**Computed density and mean nearest-neighbour distance of selected crystals that contain indium**

This table collects calculated density and mean nearest-neighbour distance for 9 crystals that contain indium. The calculations were carried out in SIESTA with optB88-vdW. The mean atomic mass is fixed by the formula, so it is not one of the calculated results.

```
crystal,mean atomic mass (u),density (g/cm³),mean nearest-neighbour distance (Å)
InB3N4 (Imm2),25.4,3.7,1.5468
Al3InAsN3 (P3m1),39.1,4.4,2.0239
Sc5InSbN5 (P3m1),44.3,4.4,2.1675
LaScIn2O6 (R3),51.0,6.1,2.1505
Ga2In2AsP3 (Pm),67.1,4.5,2.4811
GaInAsP (Pmm2),72.6,4.7,2.5039
Ga2In4TeSe5 (Cm),93.4,5.1,2.6478
InAs (wurtzite),94.9,5.3,2.6881
In4SbAs2P (P3m1),95.2,5.1,2.6850
```

LaScIn2O6 comes out with the highest density in the table, 6.1 g/cm³, whilst InB3N4 has the lowest density, 3.7 g/cm³. In most cases a higher density goes with a higher mean atomic mass. One exception concerns LaScIn2O6 and Ga2In4TeSe5. The density is higher for LaScIn2O6 (6.1 g/cm³) than for Ga2In4TeSe5 (5.1 g/cm³), while the mean atomic mass of LaScIn2O6, at 51.0 u, is lower than that of Ga2In4TeSe5, at 93.4 u. Although the atoms of Ga2In4TeSe5 are heavier, it is the less dense of the two because they take up more room, with a volume per atom of 30.61 Å³ compared with 13.80 Å³ for LaScIn2O6. Density is the mean atomic mass divided by the volume per atom, so this fully accounts for the difference.